Here we compare 9 point defects in crystals that contain oxygen by their maximum atomic spin moment and gap between filled and empty levels. The values are not measured but calculated, with PBE+D3 in SIESTA. The calculations use structures that had previously been relaxed with PBEsol.

| crystal | crystal structure | defect | max. spin moment of an atom (μB) | gap between filled and empty levels (eV) |
|---|---|---|---|---|
| Mg2Zn3O5 | I-4m2 | Zn vacancy (site 1 of 2), cell of 49 atoms | 0.3 | 0.00 |
| LiLa4AuO8 | Cmmm | La vacancy (site 2 of 2), cell of 27 atoms | 0.5 | 0.00 |
| GeSn3O8 | Immm | Sn vacancy (site 1 of 2), cell of 23 atoms | 0.6 | 0.00 |
| Mg2P2O7 | C2/m | 16.7% Ge | 0.3 | 0.00 |
| MgZnO2 | P3m1 | Zn vacancy, −4.5% biaxial strain in the (0001) plane, cell of 35 atoms | 0.3 | 0.02 |
| La2Si3N4O3 | P-42_1m | 8.33% B | 0.2 | 0.19 |
| GeO2 | P3_121 | H-doped, cell of 27 atoms | 0.3 | 0.36 |
| SiGeO4 | C222_1 | Bi-doped, cell of 24 atoms | 0.3 | 0.45 |
| Na6S2ClO8F | Fm-3m | Cl-on-S antisite, cell of 36 atoms | 0.2 | 0.60 |

- Among the crystals listed, 3 contain magnesium. Their gap between filled and empty levels averages 0.01 eV, compared with 0.27 eV for the others.
- By and large, the gap between filled and empty levels falls as the maximum atomic spin moment rises in this table, so that a larger maximum atomic spin moment usually means a smaller gap between filled and empty levels.
- The tendency has exceptions. One is Bi-doped SiGeO4, which has a larger maximum atomic spin moment than La2Si3N4O3 with 8.33% B (0.3 μB against 0.2 μB) but a gap between filled and empty levels of 0.45 eV, larger than the 0.19 eV of La2Si3N4O3 with 8.33% B.